For 15 point defects in crystals that contain oxygen, the table gives the outward shift of the neighbours and maximum gap near the Fermi level as calculated with PBE+D3(BJ). The calculations were run in VASP.

```
crystal	crystal structure	defect	mean outward shift of neighbours (Å)	max. gap near the Fermi level (eV)
HgO	P3_221	O vacancy, −0.75% biaxial strain in the (0001) plane, cell of 23 atoms	-0.30	1.4
SbOF	Pnma	O vacancy, cell of 23 atoms	-0.08	1.5
NiO2	P-3m1	O vacancy, −0.5% biaxial strain in the (0001) plane, cell of 26 atoms	-0.01	0.5
ZrO2	CdI2 type	O vacancy, cell of 26 atoms	0.01	2.8
Mg4H2O5	P-3m1	O vacancy (site 3 of 3), cell of 43 atoms	0.01	1.9
MgI2O6	P3	O vacancy (next to 1 I and 1 Mg), cell of 26 atoms	0.02	1.8
AlHO2	Cmc2_1	H vacancy, +0.8% biaxial strain in the (010) plane, cell of 31 atoms	0.08	5.1
MgSiO3	R3c	Mg vacancy, cell of 39 atoms	0.08	5.1
CeZrS2O2	R3m	Ce vacancy, cell of 23 atoms	0.14	0.8
MgSn2O3	P2_1/m	Mg vacancy, cell of 23 atoms	0.19	0.8
Al2AsPO8	P222	As-on-Al antisite (site 2 of 2), cell of 24 atoms	0.21	2.7
SbBrO	P4/nmm	Sb vacancy, cell of 23 atoms	0.23	1.7
MgSn3O4	P2_1/m	Sn vacancy (site 3 of 3), cell of 31 atoms	0.24	0.5
LaIO	P4/nmm	La vacancy, cell of 23 atoms	0.28	3.8
ZnI2O6	P3	I vacancy (site 2 of 2), cell of 26 atoms	0.41	1.6
```

There is no clear connection here between the outward shift of the neighbours and the maximum gap near the Fermi level.